**Table of density and lattice parameter a, crystals with the cubic perovskite structure**

Below are density and lattice parameter a of 10 crystals with the cubic perovskite structure. The values come from MACE-MPA-0 calculations run in MACE 0.3.16. Mean atomic mass follows directly from composition and needs no calculation.

| crystal | density (g/cm³) | a (Å) | mean atomic mass (u) |
|---|---|---|---|
| MgInH3 | 3.815 | 3.955 | 28 |
| BaVO3 | 6.093 | 4.008 | 47 |
| MgHgF3 | 7.098 | 4.040 | 56 |
| CsMgF3 | 4.659 | 4.242 | 43 |
| NaCdCl3 | 2.817 | 5.223 | 48 |
| CsSnCl3 | 3.338 | 5.626 | 72 |
| CsSnBr3 | 4.003 | 5.885 | 98 |
| KCdI3 | 4.108 | 5.992 | 106 |
| KHgI3 | 4.693 | 6.032 | 124 |
| CsSnI3 | 4.227 | 6.286 | 126 |

At the top of the lattice parameter a range is CsSnI3 with 6.286 Å. At the bottom is MgInH3 with 3.955 Å. As a rule, the mean atomic mass is higher in crystals whose lattice parameter a is larger.

Compare CsMgF3 and BaVO3: lattice parameter a is 4.242 Å and 4.008 Å, mean atomic mass is 43 u and 47 u. So CsMgF3 has the larger lattice parameter a but the lower mean atomic mass. The series CsSnCl3 5.626 Å, CsSnBr3 5.885 Å, CsSnI3 6.286 Å shows lattice parameter a increasing at every step down the group.